Computed elastic constant C44, elastic constant C33 and minimum optical phonon frequency of selected crystals that contain oxygen

Calculations with PBE in the unnamed code were carried out for 9 crystals that contain oxygen, and the resulting elastic constant C44, elastic constant C33 and minimum optical phonon frequency are collected below.

| crystal | structure | C44 (GPa) | C33 (GPa) | min. optical phonon at Γ (cm⁻¹) |
|---|---|---|---|---|
| AlGaWO6 | P-42_1m | 109.70 | 440.69 | 63.04 |
| Sr2NbAlO6 | P4/mmm | 106.06 | 258.36 | -35.71 |
| Lu2ScAlO6 | P-6m2 | 97.54 | 249.01 | 71.05 |
| Li2TaNbO6 | P4/m | 67.10 | 466.15 | -212.86 |
| ScAlGaBiO6 | R3 | 63.62 | 203.71 | 125.74 |
| WO3 | P6/mmm | 59.96 | 561.08 | -303.42 |
| TaNbAg2O6 | P4/m | 56.49 | 410.55 | -164.99 |
| Li2ZnSeO | P4/mmm | 53.97 | 146.90 | -35.84 |
| VMnB2O6 | R-3 | 40.37 | 187.66 | 202.44 |

Crystals with a higher elastic constant C33 tend to have a lower minimum optical phonon frequency, though not without exceptions. One departure from this is found for Lu2ScAlO6 compared with Li2ZnSeO. The elastic constant C33 is higher for Lu2ScAlO6 (249.01 GPa against 146.90 GPa), but the minimum optical phonon frequency is higher (71.05 cm⁻¹ against -35.84 cm⁻¹).

A mean minimum optical phonon frequency of 56.03 cm⁻¹ is obtained for the 4 crystals that contain aluminium, compared with -102.93 cm⁻¹ for the rest. Values of the minimum optical phonon frequency range from -303.42 cm⁻¹ for WO3 to 202.44 cm⁻¹ for VMnB2O6. Imaginary phonon frequencies are listed as negative numbers in the table. Their presence means that the structure is not stable in this form.